# Survey of films that contain cadmium: ionisation energy and band gap

Calculations with r2SCAN in the unnamed code give the ionisation energy and band gap of the 18 films that contain cadmium listed below.

```
crystal	crystal structure	film	ionisation energy (eV)	band gap (eV)
SrCdSnH2(11-20)	P3m1	7.1 Å	4.44	0.9
CdSb(010)	Pbca	8.4 Å	4.66	1.0
CdPb4Te5(110)	I4/m	21.2 Å	4.67	0.7
Cd2Ge2As3P(110)	–	8 Å, P at the surface	5.33	0.9
CdSiP2(110)	I-42d	6.0 Å	5.52	0.8
Cd2SeS(100)	P4/nmm	8.0 Å	5.60	1.1
Cd4PbS5(010)	C2/m	3.9 Å	5.78	2.2
Cd2PCl(11-20)	R3m	4.3 Å	5.85	2.3
MgCdHg3S5(100)	Imm2	4.1 Å	5.96	1.8
Be3CdSeS3(11-20)	R3m	5.4 Å	6.07	2.3
Cd3SeS2(100)	Imm2	10.4 Å	6.12	1.9
Cd5SeS4(11-20)	R3m	4.2 Å	6.16	2.4
ZnCd2S3(100)	C2	18.0 Å	6.28	2.0
CdS(11-20)	wurtzite	6.3 Å	6.31	2.4
CdAg2SiS4(100)	I-42m	11.0 Å	6.33	1.4
MgCd5SeS5(10-10)	P31m	12.4 Å	6.37	2.3
MgCdS2(11-20)	P3m1	6.1 Å	6.43	3.1
CdF2(111)	fluorite	12.7 Å	8.60	3.9
```

The ionisation energy and the band gap tend to rise together: a higher ionisation energy usually comes with a larger band gap. Compare CdAg2SiS4(100) with Cd2PCl(11-20): a higher ionisation energy for CdAg2SiS4(100) (6.33 eV against 5.85 eV) comes with a smaller band gap (1.4 eV against 2.3 eV). The trend also fails for CdSiP2(110) relative to CdSb(010). Although its ionisation energy is higher (5.52 eV versus 4.66 eV), CdSiP2(110) has a band gap of 0.8 eV, which is smaller than the 1.0 eV of CdSb(010). Of all entries, CdF2(111) shows the highest ionisation energy and SrCdSnH2(11-20) the lowest ionisation energy. The ionisation energy hardly separates CdAg2SiS4(100) from MgCdS2(11-20) (6.33 eV against 6.43 eV). Their band gaps, 1.4 eV and 3.1 eV, differ clearly.